Results for crystals of three elements: minimum direct gap and maximum atomic spin moment

For 7 crystals of three elements, minimum direct gap and maximum atomic spin moment were calculated with r2SCAN+rVV10 using VASP 6.6.1. The results are given below.

| crystal | minimum direct gap (eV) | max. spin moment of an atom (μB) |
|---|---|---|
| KMnSb (P4/nmm) | 1.245 | 4.2 |
| BiFeO3 (R3c) | 1.865 | 4.0 |
| NiPSe3 (R-3) | 1.258 | 1.3 |
| KMnBi (P4/nmm) | 0.935 | 4.3 |
| NiPS3 (C2/m) | 1.645 | 1.4 |
| FePS3 (C2/m) | 0.995 | 3.4 |
| MnPS3 (C2/m) | 1.973 | 4.4 |

The largest value of maximum atomic spin moment is found for MnPS3, the smallest for NiPSe3. The two values are 4.4 μB and 1.3 μB. Sorting the entries by minimum direct gap does not produce any recognizable order in maximum atomic spin moment. The minimum direct gap is almost equal for KMnSb (1.245 eV) and NiPSe3 (1.258 eV). The maximum atomic spin moment, however, differs clearly: 4.2 μB against 1.3 μB. Mean maximum atomic spin moment: 4.3 μB for the 3 crystals that contain manganese, 2.5 μB for the remaining crystals.